# Density of states near the Fermi level, change in volume per atom and distance to the site's neighbours: results for point defects in crystals that contain niobium

This table covers 15 point defects in crystals that contain niobium. Listed are density of states near the Fermi level, change in volume per atom and distance to the site's neighbours, calculated at the PBE level with VASP.

| crystal | crystal structure | defect | DOS within 0.4 eV of the Fermi level (states/eV per atom) | change in volume (%) | mean distance to neighbours (Å) |
|---|---|---|---|---|---|
| Nb | bcc | Ta-doped, cell of 32 atoms | 1.396 | 0.038 | 2.88 |
| Ta3Nb3Ru2C4 | P-3m1 | 25% Ge | 0.531 | 0.313 | 2.96 |
| Ti4NbN5 | Immm | 20% O | 0.508 | 0.843 | 2.20 |
| NbSiC2 | P6_3mc | N-doped, cell of 32 atoms | 0.451 | -0.575 | 2.01 |
| TaNbCN | Pmm2 | 25% O | 0.450 | 0.176 | 2.29 |
| Nb2GaC | P6_3/mmc | B-doped, cell of 32 atoms | 0.407 | 0.499 | 2.22 |
| Ti5Nb2C3N4 | R3m | 25% O | 0.377 | 0.942 | 2.25 |
| HfNbN2 | P-6m2 | 11.1% W | 0.357 | -0.339 | 2.18 |
| TiNb2Mo2N5 | P3m1 | 16.7% V | 0.356 | -1.003 | 2.14 |
| ZrHf4NbN6 | P3m1 | 8.33% Pb | 0.327 | 2.682 | 2.49 |
| NbWSi4 | C2/m | 12.5% Ga | 0.307 | 1.787 | 2.70 |
| Nb3B2 | P4/mbm | W-doped, cell of 30 atoms | 0.304 | -0.567 | 2.45 |
| TaNbP2 | Cm | 6.25% Si | 0.264 | 0.385 | 2.58 |
| TaNb3Al12 | Pmmm | 4.17% Ge | 0.187 | -0.109 | 2.85 |
| NbN | Amm2 | 12.5% Ta, −1.2% biaxial strain in the (10-10) plane | 0.124 | -0.030 | 2.21 |

No clear link between change in volume per atom and density of states near the Fermi level appears in these data. The highest density of states near the Fermi level in the table belongs to Ta-doped Nb at 1.396 states/eV per atom, the lowest to NbN with 12.5% Ta at 0.124 states/eV per atom.